For 10 point defects in crystals that contain titanium, distance to the site's neighbours and density of states near the Fermi level were computed. The method was HSEsol, and the program was the unnamed code. The table shows the results.

| crystal | crystal structure | defect | mean distance to neighbours (Å) | DOS within 0.4 eV of the Fermi level (states/eV per atom) |
|---|---|---|---|---|
| Ti5Sn3 | P6_3/mcm | Sb-doped, cell of 32 atoms | 2.875 | 0.509 |
| TiC | rock salt | Nb-doped, cell of 54 atoms | 2.164 | 0.106 |
| Ti2N | I4_1/amd | 25% V | 1.967 | 0.341 |
| TiAl3 | Cu3Au type | Sn-doped, cell of 32 atoms | 2.852 | 0.454 |
| Ti | hcp | 2.08% Ga | 2.838 | 0.659 |
| Ti2AlC | P6_3/mmc | 5.56% Sn | 2.985 | 0.269 |
| TiPt3 | P6_3/mmc | Pd-doped, cell of 32 atoms | 2.741 | 0.238 |
| TiS | NiAs type | Zr-doped, cell of 36 atoms | 2.508 | 0.356 |
| Ti2Rh | I4/mmm | Ta-doped, cell of 27 atoms | 2.873 | 0.328 |
| TiIr3 | Cu3Au type | Nb-doped, cell of 32 atoms | 2.708 | 0.479 |

Sorting by distance to the site's neighbours gives no clear order in the density of states near the Fermi level.